**Crystals of three elements: calculated elastic constant C33, Debye temperature and mean nearest-neighbour distance**

Here we give the elastic constant C33, Debye temperature and mean nearest-neighbour distance for 16 crystals of three elements. These are calculated values, obtained with PBE in GPAW 26.7.0.

```
crystal,structure,C33 (GPa),elastic Debye temperature (K),mean nearest-neighbour distance (Å)
MgTiO3,R3c,246.7,682.71,1.902
TiSiC2,P6_3mc,258.0,684.43,1.928
ScAlO3,R3c,254.2,769.24,1.931
TaSiC2,P3m1,375.9,514.39,1.973
NbGaC2,P6_3mc,253.4,446.42,2.028
B2SbAs,P-4m2,222.5,547.43,2.157
Hf2SN2,P6_3/mmc,264.2,374.91,2.264
YSc2N3,P-3m1,379.9,750.63,2.305
ZnHgS2,R3m,110.7,224.31,2.416
Al3Sb2As,P3m1,109.4,307.47,2.594
Na3AsSe4,P-42_1c,30.2,158.44,2.613
AlIn2Sb3,I-4m2,58.4,212.59,2.782
NaYS2,R-3m,66.2,352.64,2.797
MgHg2Te3,I-4m2,42.9,144.80,2.847
Na3ICl2,P-3m1,32.7,226.45,2.950
K2MgI4,I4/mmm,24.1,119.71,3.086
```

Of all the crystals in the table, ScAlO3 has the highest Debye temperature (769.24 K) and K2MgI4 has the lowest Debye temperature (119.71 K). Where the elastic constant C33 is higher, the Debye temperature is usually higher too.

The rule does not hold for every pair. Although Hf2SN2 has the higher elastic constant C33 (264.2 GPa, compared with 246.7 GPa for MgTiO3), its Debye temperature of 374.91 K is lower than the 682.71 K of MgTiO3. Among the crystals that contain sodium, 3 in number, the mean Debye temperature is 245.84 K, against 444.54 K among the others.